## Calculated mean nearest-neighbour distance and formation energy of crystals that contain ruthenium

In this example we consider 15 crystals that contain ruthenium. For each of them the mean nearest-neighbour distance and formation energy were calculated at the PET-OMAD-S level using UPET 0.3.1, and the results are collected in the following table.

| crystal | structure | mean nearest-neighbour distance (Å) | formation energy (eV/atom) |
|---|---|---|---|
| TaInRu2 | Heusler | 2.73 | -0.30 |
| TaRu | CsCl type | 2.72 | -0.30 |
| TiRu2Sn | Heusler | 2.69 | -0.60 |
| RuGe | CsCl type | 2.60 | -0.31 |
| Lu2Ru2SiGe | Pmn2_1 | 2.58 | -0.83 |
| VRu | CsCl type | 2.57 | -0.23 |
| La2Ru6Si3Ge | P-6m2 | 2.55 | -0.58 |
| GaRu3Ge2 | P6/mmm | 2.53 | -0.01 |
| LaRu4As12 | Im-3 | 2.49 | -0.49 |
| RuMoGe2 | P2_1 | 2.47 | -0.25 |
| AlRu3 | Pm-3n | 2.46 | 0.07 |
| Ru2SiGe | P2_1 | 2.41 | -0.51 |
| Ru2TeC | Pmn2_1 | 2.14 | 0.31 |
| HfAlRu3N3 | P-6m2 | 2.14 | -0.31 |
| Al2RuN3 | Pmmn | 2.01 | -0.67 |

Of the crystals in the table, Ru2TeC has the highest formation energy, 0.31 eV/atom, and Lu2Ru2SiGe has the lowest, -0.83 eV/atom. In this table, mean nearest-neighbour distance and formation energy show no clear relation to each other. Compare La2Ru6Si3Ge with GaRu3Ge2. With a mean nearest-neighbour distance of 2.55 Å and 2.53 Å respectively, they are very close in this respect, whereas the formation energy is -0.58 eV/atom for La2Ru6Si3Ge and -0.01 eV/atom for GaRu3Ge2.

These results do not settle whether each crystal can be made in practice. Some of the crystals considered here exist only on paper.